Crystals that contain titanium compared by minimum direct gap, refractive index and static permittivity

This table holds calculated values of minimum direct gap, refractive index and static permittivity for 10 crystals that contain titanium. The calculations used PBEsol and were run in VASP.

| crystal | structure | minimum direct gap (eV) | long-wavelength refractive index | static relative permittivity |
|---|---|---|---|---|
| CsTiTlH6 | P3m1 | 1.6 | 2.87 | 24.50 |
| TiSiPb2O6 | Fm-3m | 1.8 | 2.72 | 130.03 |
| ZrTiS4 | I-4 | 1.9 | 2.59 | 10.04 |
| ZrTiO4 | Pnc2 | 3.1 | 2.46 | 40.69 |
| Ti2ZnCdO6 | R3 | 3.1 | 2.41 | 23.97 |
| CaLaTiAlO6 | F-43m | 2.9 | 2.29 | 91.49 |
| Sr2TiSnO6 | I4/m | 3.1 | 2.23 | 30.79 |
| Ca2TiSnO6 | I4/m | 3.2 | 2.23 | 52.62 |
| Y2Ti2O7 | C2/m | 3.9 | 2.05 | 15.08 |
| ZrTiO4 | Pmc2_1 | 3.1 | 1.95 | 16.60 |

At the top of the minimum direct gap range stands Y2Ti2O7 with 3.9 eV. At the bottom stands CsTiTlH6 with 1.6 eV. In most pairs of crystals, the one with the larger minimum direct gap has the lower refractive index. An exception appears between Ca2TiSnO6 (minimum direct gap 3.2 eV, refractive index 2.23) and ZrTiO4 (Pmc2_1) (minimum direct gap 3.1 eV, refractive index 1.95). The minimum direct gap is larger for Ca2TiSnO6, but its refractive index is higher. Likewise, ZrTiO4 (Pnc2) has a larger minimum direct gap than CaLaTiAlO6 (3.1 eV against 2.9 eV), and still its refractive index is higher: 2.46 for ZrTiO4 (Pnc2), 2.29 for CaLaTiAlO6.